The table lists the density, band gap and mean nearest-neighbour distance of 15 crystals of space group Pm that contain nitrogen, calculated with PBEsol in the unnamed plane-wave code.

```
crystal	density (g/cm³)	band gap (eV)	mean nearest-neighbour distance (Å)
YScAl2In2N6	6.18	1.57	2.1791
Si2SnN4	4.56	2.05	1.7966
Sc3Al5N8	3.39	3.20	1.9241
Ge2SiN4	4.65	2.82	1.7858
Al4Ga4As5N3	4.76	0.00	2.1222
Al2Ga4As5N	4.94	0.00	2.2664
Zr2TaVC2N2	8.66	0.00	2.1943
Nb2CN	8.14	0.00	2.1812
Ta2WCN2	14.54	0.00	2.0714
GaIn2B5N8	5.23	0.85	1.6105
AlGaBN3	4.56	2.57	1.7192
YAl4Ga4InN10	6.23	1.15	2.0910
Al5In3N8	5.03	1.59	1.9371
ScAlB2N4	3.55	2.12	1.6753
MgGa2SnN4	5.57	0.88	1.9639
```

- In general, where the band gap is larger, the mean nearest-neighbour distance is smaller.
- One exception is Sc3Al5N8 compared with GaIn2B5N8. Its band gap is larger (3.20 eV against 0.85 eV), while its mean nearest-neighbour distance is larger (1.9241 Å against 1.6105 Å).
- Al2Ga4As5N tops the table in mean nearest-neighbour distance with 2.2664 Å. GaIn2B5N8 sits at the bottom with 1.6105 Å.